Calculations with PBE+D3(BJ) in the unnamed plane-wave code gave the volume per atom and formation energy of 15 crystals that contain tantalum, which the table reports. The mean atomic mass requires no calculation. It is fixed by the formula.

| crystal | mean atomic mass (u) | volume per atom (Å³) | formation energy (eV/atom) |
|---|---|---|---|
| Ta2SeO3 (P3m1) | 81 | 14.305 | -1.814 |
| TaMoS4 (P-6m2) | 68 | 18.060 | -1.084 |
| TaNbWS6 (Cm) | 72 | 18.135 | -1.113 |
| Ta3NbSeS7 (P3m1) | 78 | 18.707 | -1.138 |
| TaW3Se4S4 (P3m1) | 98 | 18.939 | -0.810 |
| TaReSe3S (P3m1) | 106 | 19.502 | -0.580 |
| TaS2 (rutile) | 82 | 19.776 | -1.012 |
| TaNbWSe4S2 (Cm) | 93 | 19.905 | -0.872 |
| TaWSe3S (P3m1) | 106 | 19.935 | -0.777 |
| TaMoSe4 (P-6m2) | 99 | 20.323 | -0.733 |
| TaSeS (P2_1/m) | 97 | 20.401 | -0.971 |
| TaWSe4 (P-6m2) | 113 | 20.463 | -0.672 |
| TaSe2 (CdI2 type) | 113 | 20.987 | -0.796 |
| TaTe2 (Pnma) | 145 | 25.530 | -0.342 |
| TaSbCl8 (P2/m) | 59 | 26.942 | -1.163 |

The formation energy is highest for TaTe2, at -0.342 eV/atom, and lowest for Ta2SeO3, at -1.814 eV/atom. Ordering the crystals by mean atomic mass shows that the formation energy is generally higher where the mean atomic mass is higher. Compared with TaMoS4, Ta2SeO3 has a higher mean atomic mass (81 u against 68 u) but a formation energy that is lower (-1.814 eV/atom against -1.084 eV/atom). This pair runs against the tendency. A similar mean atomic mass does not imply a similar formation energy: Ta2SeO3 has 81 u and -1.814 eV/atom, TaS2 has 82 u and -1.012 eV/atom.